Below you will find 7 films that contain indium with their ionisation energy, minimum direct gap and electron affinity, all of them computed with r2SCAN+D4 in the unnamed plane-wave code. The crystal structures were relaxed beforehand with a different method, PBEsol.

| crystal | crystal structure | film | ionisation energy (eV) | minimum direct gap (eV) | electron affinity (eV) |
|---|---|---|---|---|---|
| In2AsP(11-20) | R3m | 4.2 Å | 5.4 | 2.0 | 3.522 |
| AlIn4Sb2P3(010) | R3m | 4.3 Å | 5.4 | 2.0 | 3.559 |
| GaIn2Sb2As(100) | Imm2 | 8.8 Å | 4.8 | 1.1 | 3.768 |
| GaInSb2(11-20) | R3m | 8.9 Å | 4.8 | 1.2 | 3.893 |
| In2PN(110) | Pmc2_1 | 6.6 Å | 5.5 | 1.3 | 4.210 |
| GaIn3N4(11-20) | R3m | 8.6 Å | 5.3 | 0.7 | 4.661 |
| InF3(11-20) | R-3c | 10.8 Å | 10.1 | 3.7 | 6.332 |

Looking down the columns, the crystals with the higher ionisation energy usually also have the larger minimum direct gap. This does not hold for In2PN(110) and In2AsP(11-20). Although In2PN(110) has a higher ionisation energy, 5.5 eV against 5.4 eV, its minimum direct gap of 1.3 eV is smaller than the 2.0 eV of In2AsP(11-20).